Covered here: 10 crystals of space group P-3m1, each with its effective electron mass and band gap as calculated by PBE in VASP 6.6.1. Before the calculations, each structure was relaxed with PBEsol. Measured band gaps are usually larger than those calculated with PBE. Whether every one of these crystals can be made is not shown by calculations like these, and some exist only on paper.

```
crystal     electron mass (mₑ)  band gap (eV)
Ba3Hf2TiO9                0.68            2.6
Ba3Hf2SnO9                0.71            4.3
Rb2CuAsCl6                0.59            1.5
Rb2CuBiCl6                0.64            2.0
ZrHf2O6                   0.97            3.6
Sc2GaN3                   0.39            0.8
Ba3TiSn2O9                0.35            2.7
Rb2CuSbCl6                0.62            1.9
Mg3SO2                    0.29            0.5
Hf2SnO6                   0.60            2.7
```

- Values of effective electron mass range from 0.29 mₑ for Mg3SO2 up to 0.97 mₑ for ZrHf2O6.
- As a rule, though not always, the entries with a larger band gap also show a larger effective electron mass.
- Ba3TiSn2O9 and Rb2CuSbCl6 run against this tendency: Ba3TiSn2O9 has the larger band gap of the two (2.7 eV against 1.9 eV), yet its effective electron mass is smaller (0.35 mₑ against 0.62 mₑ).
- Also against the trend: Hf2SnO6 has a larger band gap than Rb2CuBiCl6 (2.7 eV vs. 2.0 eV) but a smaller effective electron mass (0.60 mₑ vs. 0.64 mₑ).